The table below lists the densities of states near the Fermi level of 6 crystals of space group Cm, which I calculated with rev-vdW-DF2 in CP2K 2026.2. The structures were relaxed beforehand with PBE+D3(BJ), not with the method used here. The mean atomic mass in the table is not a calculated result. It follows from the formula.

```
crystal	mean atomic mass (u)	DOS within 0.2 eV of the Fermi level (states/eV per atom)
InBAsN	53.64	0.39
Ta2NbTe6	135.60	0.38
InBSbN	65.35	0.35
TiNbSnSe6	81.48	0.34
InBPN	42.65	0.34
InBBiN	87.15	0.33
```

The density of states near the Fermi level and the mean atomic mass do not appear to be related in any clear way here. I find no consistent direction in density of states near the Fermi level when one element moves down its group: InBPN 0.34 states/eV per atom, InBAsN 0.39 states/eV per atom, InBSbN 0.35 states/eV per atom, InBBiN 0.33 states/eV per atom. I get the highest density of states near the Fermi level for InBAsN, at 0.39 states/eV per atom, and the lowest density of states near the Fermi level for InBBiN, at 0.33 states/eV per atom.